### The minimum optical phonon frequency, maximum zone-centre phonon frequency without LO shift and formation energy of crystals of space group R3m as calculated

I used VASP 6.6.1 with PBEsol to calculate the minimum optical phonon frequency, maximum zone-centre phonon frequency without LO shift and formation energy of 9 crystals of space group R3m. The table collects the results. No calculation was needed for the mean atomic mass, since the formula fixes it.

| crystal | mean atomic mass (u) | min. optical phonon at Γ (cm⁻¹) | max. phonon at Γ, no LO shift (cm⁻¹) | formation energy (eV/atom) |
|---|---|---|---|---|
| Bi3Sb5 | 154.47 | 32.9 | 137.78 | 0.00 |
| MgHgTe2 | 120.02 | 26.0 | 243.05 | -0.47 |
| TlAuP2 | 115.82 | 29.5 | 286.62 | 0.28 |
| CrAgS2 | 56.00 | 43.3 | 378.69 | -0.47 |
| Mg4HgS5 | 45.81 | 28.1 | 393.62 | -1.16 |
| AlGa4As2P3 | 54.86 | 46.6 | 438.73 | -0.39 |
| ZnHgO2 | 74.49 | 24.8 | 559.98 | -0.81 |
| TiNbPC | 45.94 | 201.4 | 588.26 | -0.89 |
| HfNbC | 94.47 | 160.2 | 642.84 | -0.61 |

I find that a higher formation energy usually goes with a higher mean atomic mass here. One deviation concerns AlGa4As2P3 and HfNbC: with -0.39 eV/atom against -0.61 eV/atom, AlGa4As2P3 has the higher formation energy, yet its mean atomic mass, 54.86 u, is lower than the 94.47 u of HfNbC. In this table the highest formation energy belongs to TlAuP2, with 0.28 eV/atom, and the lowest formation energy to Mg4HgS5, with -1.16 eV/atom. The 3 crystals that contain mercury have a mean formation energy of -0.81 eV/atom, the others one of -0.35 eV/atom.